Table of volume per atom, estimated Vickers hardness and Poisson's ratio for a set of crystals that contain germanium

For this screening we calculated the volume per atom, estimated Vickers hardness and Poisson's ratio of 17 crystals that contain germanium using GFN1-xTB as implemented in tblite, and the results are collected in the table.

```
crystal             volume per atom (Å³)  estimated Vickers hardness (GPa)  Poisson's ratio
Si2GeSn5 (Cm)                       29.1                               2.9             0.35
SiGe4Sn3 (P-43m)                    26.7                               3.7             0.34
Si3Ge4Sn3 (R3m)                     26.0                               3.6             0.33
SiGe4Sn (P3m1)                      25.1                               4.3             0.32
Si4Ge7Sn3 (R3m)                     25.1                               4.3             0.31
Si4GeSn3 (P2)                       24.8                               3.4             0.35
Si5GeSn2 (P3m1)                     24.7                               4.2             0.32
Si2Ge2Sn (R3m)                      24.7                               4.1             0.32
Si5Ge8Sn3 (Cm)                      24.7                               4.9             0.31
Si5GeSn2 (Amm2)                     24.5                               4.6             0.33
Si5Ge6Sn (P3m1)                     23.9                               5.1             0.30
Si6Ge5Sn (P31m)                     23.6                               5.5             0.30
Si5GeSn2 (Cmm2)                     23.6                               4.8             0.31
SiGe (zinc blende)                  23.1                               5.9             0.28
Si4Ge3C (P-43m)                     19.5                               7.0             0.30
Si4GeC5 (Cm)                        11.5                              19.9             0.23
Si4GeC5 (I-4m2)                     11.5                              19.9             0.23
```

The mean volume per atom is 14.2 Å³ among the 3 crystals that contain carbon and 25.0 Å³ among the rest. Sorting the table by estimated Vickers hardness shows that the volume per atom mostly goes the other way, so a higher estimated Vickers hardness tends to go with a smaller volume per atom. An exception to this trend shows up with SiGe4Sn and Si2Ge2Sn. Although SiGe4Sn has the higher estimated Vickers hardness of the two (4.3 GPa against 4.1 GPa), its volume per atom is larger, at 25.1 Å³ against 24.7 Å³. We also see an exception in SiGe4Sn3 compared with Si4GeSn3. At 3.7 GPa, SiGe4Sn3 has a higher estimated Vickers hardness than Si4GeSn3 (3.4 GPa), but a larger volume per atom (26.7 Å³ against 24.8 Å³).